For 8 crystals that contain copper, the table gives the net spin moment per atom and volume per atom as calculated with PBE+U using VASP 6.6.1. No calculation is needed for the mean atomic mass, which the formula fixes.

```
crystal	structure	net moment per atom (μB)	volume per atom (Å³)	mean atomic mass (u)
LiCoCuF6	Cmm2	0.111	11.1	27.0
V3CuO7	R-3	0.182	11.7	29.9
FeNi4CuO8	F-43m	0.071	10.3	34.4
CoCu2F4	P4_122	0.000	14.1	37.4
TaMnCuO4	P4_322	0.000	13.4	51.9
Eu2Cu6Si5	I4/mmm	0.000	16.4	63.5
EuCu5Ag	Pnma	0.000	16.2	82.5
EuCu2Sb2	P4/nmm	1.400	22.7	104.5
```

At 22.7 Å³, the volume per atom of EuCu2Sb2 is the largest in the table. That of FeNi4CuO8, at 10.3 Å³, is the smallest. Where the mean atomic mass is higher, the volume per atom is usually larger as well. Compared with LiCoCuF6, FeNi4CuO8 has the higher mean atomic mass (34.4 u against 27.0 u) and still the smaller volume per atom (10.3 Å³ against 11.1 Å³). Averaged over the 3 crystals that contain europium, the volume per atom is 18.4 Å³, against 12.1 Å³ for the rest.